Calculations with PBE, carried out in the unnamed plane-wave code, provided the formation energy, band gap and effective hole mass of the 7 crystals that contain antimony given in the table.

| crystal | structure | formation energy (eV/atom) | band gap (eV) | hole mass (mₑ) |
|---|---|---|---|---|
| Ga6SbAs2P3 | C2 | −0.32 | 0.502 | 0.1 |
| Al2Ga2SbAs3 | Fmm2 | −0.34 | 0.560 | 0.1 |
| Al3In3SbAs3P2 | P31m | −0.31 | 0.607 | 0.1 |
| Na3SbSe3S | R3m | −0.74 | 1.111 | 0.8 |
| NbSb2AsO10 | Amm2 | −1.42 | 1.268 | 1.9 |
| VGe2SbO6 | Amm2 | −1.46 | 1.581 | 1.2 |
| Sr2TaSbO6 | I4/m | −2.49 | 1.891 | 0.4 |

When the crystals are divided according to whether they contain oxygen, the mean effective hole mass is 1.2 mₑ for the 3 that do and 0.3 mₑ for those that do not. The formation energies and effective hole masses in the table are broadly anticorrelated: crystals with a higher formation energy mostly show a smaller effective hole mass. Counter to this tendency, the effective hole mass of NbSb2AsO10 (1.9 mₑ) is larger than that of Sr2TaSbO6 (0.4 mₑ), even though the formation energy of NbSb2AsO10 is higher (−1.42 eV/atom vs −2.49 eV/atom).